For 6 cobalt-doped crystals that contain boron, the table gives the substitution energy, distance to the site's neighbours and density of states near the Fermi level as calculated with PBEsol in the unnamed plane-wave code.

```
crystal	crystal structure	defect	substitution energy (eV)	mean distance to neighbours (Å)	DOS within 0.4 eV of the Fermi level (states/eV per atom)
NiB	Cmcm	Co-doped, cell of 24 atoms	-0.391	2.108	0.3
ThNi2B2C	I4/mmm	Co-doped, cell of 30 atoms	0.043	2.052	0.5
FeNi3B4	Pm	Co-doped, cell of 32 atoms	0.115	2.109	0.4
MnFe2NiB2	Fmm2	Co-doped, cell of 36 atoms	0.296	2.453	0.8
Mn2AlB2	Cmmm	Co-doped, cell of 25 atoms	0.451	2.131	0.6
RuB2	Pmmn	Co-doped, cell of 48 atoms	0.742	2.114	0.3
```

As a tendency, the substitution energy is higher in those crystals whose distance to the site's neighbours is larger. Co-doped MnFe2NiB2 and Co-doped RuB2 go against this tendency: Co-doped MnFe2NiB2 has the larger distance to the site's neighbours of the two (2.453 Å against 2.114 Å), yet its substitution energy, 0.296 eV, is lower than that of Co-doped RuB2, 0.742 eV.

All defects are taken as neutral. Their energies are given for atoms exchanged with the pure elements.